Table of lattice parameter a and formation energy for crystals of space group Pmm2 that contain gold

The table below lists the lattice parameter a and formation energy of 8 crystals of space group Pmm2 that contain gold, all of which I calculated with optB88-vdW in SIESTA.

| crystal | a (Å) | formation energy (eV/atom) |
|---|---|---|
| In2Ag3Au3 | 3.070 | 0.02 |
| Ag2AuRu | 2.753 | 0.34 |
| In2CuAg3Au2 | 3.051 | 0.07 |
| Ag2AuIr | 2.913 | 0.26 |
| CoAg2Au | 2.804 | 0.28 |
| In2Cu2Ag3Au | 3.021 | 0.15 |
| ZnAg2Au | 2.920 | -0.10 |
| Ni3Au3Sn2 | 4.389 | 0.10 |

When I compared the lattice parameter a with the formation energy, a larger lattice parameter a was most of the time linked to a lower formation energy. For Ni3Au3Sn2 and ZnAg2Au, the relation is reversed. The lattice parameter a of Ni3Au3Sn2 is larger (4.389 Å against 2.920 Å), but its formation energy is higher (0.10 eV/atom against -0.10 eV/atom). I found the largest lattice parameter a for Ni3Au3Sn2, at 4.389 Å, while the smallest belongs to Ag2AuRu, at 2.753 Å. A similar lattice parameter a does not mean a similar formation energy here. Ag2AuIr and ZnAg2Au have lattice parameters a of 2.913 Å and 2.920 Å, but formation energies of 0.26 eV/atom and -0.10 eV/atom.